Calculated density of states near the Fermi level and minimum optical phonon frequency of crystals that contain tantalum

The density of states near the Fermi level and minimum optical phonon frequency listed here for 15 crystals that contain tantalum are calculated values (PBEsol, VASP 6.6.1). The mean atomic mass is taken from the formula, not computed.

```json
[
  {"crystal": "TaAl", "structure": "P-3m1", "DOS within 0.2 eV of the Fermi level (states/eV per atom)": 0.604, "min. optical phonon at Γ (cm⁻¹)": -38, "mean atomic mass (u)": 104.0},
  {"crystal": "Hf2TiTaSi4", "structure": "Pmmm", "DOS within 0.2 eV of the Fermi level (states/eV per atom)": 0.528, "min. optical phonon at Γ (cm⁻¹)": 48, "mean atomic mass (u)": 87.3},
  {"crystal": "TaNbRu2", "structure": "P2/m", "DOS within 0.2 eV of the Fermi level (states/eV per atom)": 0.551, "min. optical phonon at Γ (cm⁻¹)": 62, "mean atomic mass (u)": 119.0},
  {"crystal": "ZrTa3Al2C2", "structure": "P3m1", "DOS within 0.2 eV of the Fermi level (states/eV per atom)": 0.341, "min. optical phonon at Γ (cm⁻¹)": 65, "mean atomic mass (u)": 89.0},
  {"crystal": "ZrTaAlC", "structure": "P-6m2", "DOS within 0.2 eV of the Fermi level (states/eV per atom)": 0.373, "min. optical phonon at Γ (cm⁻¹)": 66, "mean atomic mass (u)": 77.8},
  {"crystal": "TaAlMoC", "structure": "P-6m2", "DOS within 0.2 eV of the Fermi level (states/eV per atom)": 0.420, "min. optical phonon at Γ (cm⁻¹)": 69, "mean atomic mass (u)": 79.0},
  {"crystal": "Ta3AlRu2", "structure": "P4/mmm", "DOS within 0.2 eV of the Fermi level (states/eV per atom)": 0.698, "min. optical phonon at Γ (cm⁻¹)": 72, "mean atomic mass (u)": 128.7},
  {"crystal": "Ta2AlCu", "structure": "P4/mmm", "DOS within 0.2 eV of the Fermi level (states/eV per atom)": 0.755, "min. optical phonon at Γ (cm⁻¹)": 93, "mean atomic mass (u)": 113.1},
  {"crystal": "HfTa2C3", "structure": "P-3m1", "DOS within 0.2 eV of the Fermi level (states/eV per atom)": 0.274, "min. optical phonon at Γ (cm⁻¹)": 108, "mean atomic mass (u)": 96.1},
  {"crystal": "TaMo2", "structure": "Cmcm", "DOS within 0.2 eV of the Fermi level (states/eV per atom)": 0.452, "min. optical phonon at Γ (cm⁻¹)": 119, "mean atomic mass (u)": 124.3},
  {"crystal": "Ta6CN2", "structure": "P-31m", "DOS within 0.2 eV of the Fermi level (states/eV per atom)": 0.319, "min. optical phonon at Γ (cm⁻¹)": 122, "mean atomic mass (u)": 125.1},
  {"crystal": "TaWSi2Ge2", "structure": "P4/mmm", "DOS within 0.2 eV of the Fermi level (states/eV per atom)": 0.244, "min. optical phonon at Γ (cm⁻¹)": 128, "mean atomic mass (u)": 94.4},
  {"crystal": "Ta2C", "structure": "R-3m", "DOS within 0.2 eV of the Fermi level (states/eV per atom)": 0.611, "min. optical phonon at Γ (cm⁻¹)": 135, "mean atomic mass (u)": 124.6},
  {"crystal": "TaNbCo6", "structure": "P4/mmm", "DOS within 0.2 eV of the Fermi level (states/eV per atom)": 1.001, "min. optical phonon at Γ (cm⁻¹)": 141, "mean atomic mass (u)": 78.4},
  {"crystal": "Ta3B2", "structure": "P4/mbm", "DOS within 0.2 eV of the Fermi level (states/eV per atom)": 0.276, "min. optical phonon at Γ (cm⁻¹)": 145, "mean atomic mass (u)": 112.9}
]
```

A plot of minimum optical phonon frequency against mean atomic mass for these crystals would show scatter rather than a trend. The table lists imaginary phonon frequencies as negative numbers. Any such value means the structure is unstable in this form. Calculations of this kind do not show whether all of these crystals can be made. Some exist only on paper.